Poisson's ratio, bulk modulus and Debye temperature across crystals of space group Cm that contain nitrogen

Here we report the Poisson's ratio, bulk modulus and Debye temperature for 18 crystals of space group Cm that contain nitrogen, all calculated with PET-OMAD-S using UPET.

| crystal | Poisson's ratio | bulk modulus (GPa) | elastic Debye temperature (K) |
|---|---|---|---|
| Ga2In4As3N3 | 0.3403 | 85.7 | 274.77 |
| Mg2Be4PN3 | 0.2379 | 129.9 | 852.82 |
| YGaN2 | 0.3489 | 135.1 | 398.27 |
| YAlGaInN4 | 0.3526 | 140.1 | 407.70 |
| AlGaIn3N5 | 0.3080 | 150.4 | 453.82 |
| NaSiGeN3 | 0.2604 | 164.4 | 710.06 |
| AlGaInN3 | 0.2871 | 165.4 | 545.68 |
| Sc2AlGaB2N6 | 0.3043 | 166.0 | 665.88 |
| Al3GaB2N6 | 0.2697 | 168.7 | 779.44 |
| Y2Sc3InN6 | 0.2301 | 176.9 | 643.95 |
| YSc2AlN4 | 0.2111 | 176.9 | 752.87 |
| Y2ScAlGaIn3N8 | 0.2807 | 178.5 | 534.83 |
| GaAlN2 | 0.2626 | 189.3 | 708.21 |
| Sc3AlInN5 | 0.2366 | 203.8 | 739.02 |
| AlGa2BN4 | 0.3578 | 210.6 | 572.07 |
| Sc2Al3GaN6 | 0.2195 | 219.3 | 879.94 |
| ZrHfTi2MoN5 | 0.3044 | 260.3 | 566.40 |
| HfNb5C3N3 | 0.2712 | 275.2 | 602.75 |

YSc2AlN4 shows the lowest Poisson's ratio (0.2111), while AlGa2BN4 shows the highest (0.3578). A higher Poisson's ratio generally goes with a lower Debye temperature in this table. Al3GaB2N6 and Y2Sc3InN6 run against this tendency: Al3GaB2N6 has the higher Poisson's ratio (0.2697 against 0.2301), yet its Debye temperature is higher (779.44 K against 643.95 K).